## Results for crystals that contain germanium: formation energy, volume per atom and density of states near the Fermi level

Using LDA in CP2K, we computed the formation energy, volume per atom and density of states near the Fermi level of 12 crystals that contain germanium. The table summarizes these results. We list the mean atomic mass for reference. It derives from the formula, not from the calculations.

```
crystal,structure,formation energy (eV/atom),mean atomic mass (u),volume per atom (Å³),DOS within 0.2 eV of the Fermi level (states/eV per atom)
Co2GeP,P-6m2,-0.408,55.37,12.043,0.562
NiGe,NiAs type,-0.276,65.66,13.174,0.450
Ge2C,Imma,0.593,52.42,14.626,0.352
GeSn5C4,P3m1,0.845,71.42,17.648,0.330
MgSi2GeAs4,I-4,-0.022,56.60,22.566,0.239
Zr2SiGe,Pmn2_1,-0.952,70.79,17.387,0.237
Si5GeC2,Cm,0.451,29.63,14.703,0.225
Si5GeC4,P3m1,0.007,26.11,12.064,0.209
SiGe,Iba2,0.155,50.36,18.777,0.164
SiGe,C2/c,0.147,50.36,18.791,0.135
Si2Ge3Sn3,P3m1,0.100,78.77,25.160,0.050
SiGe2Sn,P3m1,0.098,73.01,23.888,0.044
```

The volume per atom spans from 12.043 Å³ for Co2GeP to 25.160 Å³ for Si2Ge3Sn3. We observe an inverse trend between the density of states near the Fermi level and the volume per atom. Exceptions may occur. Compare GeSn5C4 with Si5GeC4. The density of states near the Fermi level is higher for GeSn5C4 (0.330 states/eV per atom against 0.209 states/eV per atom). The volume per atom is larger for GeSn5C4 (17.648 Å³ against 12.064 Å³). The trend likewise fails for MgSi2GeAs4 and Si5GeC2. With 0.239 states/eV per atom against 0.225 states/eV per atom, MgSi2GeAs4 has the higher density of states near the Fermi level. The volume per atom of MgSi2GeAs4 (22.566 Å³) is still larger than that of Si5GeC2 (14.703 Å³). Averaged over the 3 crystals that contain tin, the volume per atom is 22.232 Å³. The other crystals give a mean of 16.015 Å³.